Volume per atom and Fermi velocity of crystals with the half-Heusler structure that contain antimony

This entry covers 8 crystals with the half-Heusler structure that contain antimony. Their volume per atom and Fermi velocity were calculated with LDA, using VASP.

```
crystal  volume per atom (Å³)  mean Fermi velocity (×10⁵ m/s)
MgNiSb                 17.631                             7.1
ErNiSb                 19.833                             0.5
DyNiSb                 19.946                             0.3
MgPtSb                 20.196                             8.2
LiAuSb                 20.575                             8.5
MgAgSb                 21.952                             7.2
CdAgSb                 22.739                             9.4
CdHgSb                 25.864                             8.8
```

CdHgSb has the largest volume per atom in the table, at 25.864 Å³. MgNiSb has the smallest, at 17.631 Å³. Sorting by Fermi velocity roughly sorts by volume per atom in the same direction. The match is not exact. MgNiSb has a higher Fermi velocity than DyNiSb, at 7.1 ×10⁵ m/s against 0.3 ×10⁵ m/s. Yet its volume per atom is smaller, at 17.631 Å³ against 19.946 Å³. Averaged over the 3 crystals that contain nickel, the volume per atom is 19.137 Å³. Averaged over all others, it is 22.265 Å³.